The values in the table were not taken from experiment but calculated with PET-OMAD-S in UPET: they gave the elastic constant C13, elastic constant C12 and volume per atom of 9 crystals of space group P4mm that contain arsenic.

| crystal | C13 (GPa) | C12 (GPa) | volume per atom (Å³) |
|---|---|---|---|
| SrHg2AsP | 27.84 | 20.63 | 27.354 |
| SrCd2AsP | 28.88 | 14.92 | 27.117 |
| BaMg2AsP | 29.78 | 11.44 | 28.531 |
| Ga2InAsP2 | 31.59 | 62.71 | 19.090 |
| SrZn2AsP | 34.73 | 13.32 | 23.403 |
| Cu2PbAsP | 50.09 | 40.14 | 20.266 |
| Cu4SbAs | 87.87 | 72.68 | 14.801 |
| TaVSi2As2 | 88.18 | 113.58 | 14.958 |
| AlAg2Pt2As | 95.55 | 108.93 | 16.813 |

As a rule, though not without exceptions, the crystals with the larger volume per atom were those with the lower elastic constant C12. Comparing SrHg2AsP with SrZn2AsP gave a counterexample. The volume per atom of SrHg2AsP, 27.354 Å³, was larger than that of SrZn2AsP, 23.403 Å³, whereas its elastic constant C12, 20.63 GPa, was higher than the 13.32 GPa found for SrZn2AsP. The values SrZn2AsP 13.32 GPa, SrCd2AsP 14.92 GPa, SrHg2AsP 20.63 GPa showed the elastic constant C12 rising at each step as one element was taken further down its group.